**Crystals of space group I4/mmm that contain selenium: maximum atomic spin moment and volume per atom**

Below are 7 crystals of space group I4/mmm that contain selenium. For each one, the table gives maximum atomic spin moment and volume per atom. The values come from r2SCAN calculations in the unnamed code.

| crystal | max. spin moment of an atom (μB) | volume per atom (Å³) |
|---|---|---|
| La2NiSe4 | 1.08 | 24.72 |
| Sr2Fe2Se2OF2 | 3.44 | 17.25 |
| Ba2Fe2H2Se2O | 3.47 | 18.95 |
| Ba2Fe2Se2OF2 | 3.47 | 19.09 |
| Ba2Fe2Se2Br2O | 3.51 | 23.54 |
| Ba2Fe2Se2Cl2O | 3.52 | 22.35 |
| La2Mn2Se2O3 | 3.92 | 17.97 |

Is volume per atom related to maximum atomic spin moment in this table? Not in any clear way. The maximum atomic spin moment of Ba2Fe2H2Se2O is 3.47 μB. For Ba2Fe2Se2Br2O, it is 3.51 μB, nearly the same. But the volume per atom values are 18.95 Å³ and 23.54 Å³.

A caveat: calculations of this kind cannot tell us if every crystal here can be made. Some are known only on paper.